We calculated the refractive index and band gap of 17 crystals of three elements with r2SCAN+D4 in the unnamed code. The table reports the results. The crystal structures had been relaxed beforehand with a different method, r2SCAN. The mean atomic mass in the table comes from the chemical formula, not from the calculations.

| crystal | long-wavelength refractive index | mean atomic mass (u) | band gap (eV) |
|---|---|---|---|
| AlPO4 (I-4) | 1.45 | 20.33 | 6.50 |
| NaMgF3 (Pnma) | 1.38 | 20.86 | 8.04 |
| Mg5Zn2O7 (C2/m) | 1.85 | 26.02 | 3.74 |
| MgSiP2 (I-42d) | 2.78 | 28.58 | 1.62 |
| MgZnO2 (P3m1) | 1.93 | 30.42 | 3.00 |
| CuPN2 (I-42d) | 2.47 | 30.63 | 2.12 |
| MgZn4O5 (C2/m) | 2.08 | 36.58 | 2.09 |
| AlAgO2 (R-3m) | 2.31 | 41.71 | 1.87 |
| SrTe2O6 (Cmcm) | 2.03 | 48.76 | 2.57 |
| CaMg3Se4 (Cm) | 2.03 | 53.61 | 3.19 |
| Zn2SeS (R3m) | 2.42 | 60.45 | 2.06 |
| Ba2Cu2O3 (C2/m) | 2.05 | 64.25 | 2.17 |
| Ba2Ag2O3 (C2/m) | 2.06 | 76.91 | 2.14 |
| BeCd2Se3 (Cc) | 2.51 | 78.46 | 1.78 |
| MgCd2Se3 (Cc) | 2.35 | 81.01 | 1.74 |
| In2TeS (Pmn2_1) | 3.13 | 97.32 | 1.46 |
| BiBrO (Pnma) | 2.40 | 101.63 | 3.13 |

The refractive index is highest for In2TeS (3.13). It is lowest for NaMgF3 (1.38). The band gap and the refractive index broadly run in opposite directions. BiBrO and Ba2Ag2O3 form an exception. The band gap of BiBrO (3.13 eV) is larger than that of Ba2Ag2O3 (2.14 eV). Even so, the refractive index of BiBrO (2.40) is higher than that of Ba2Ag2O3 (2.06).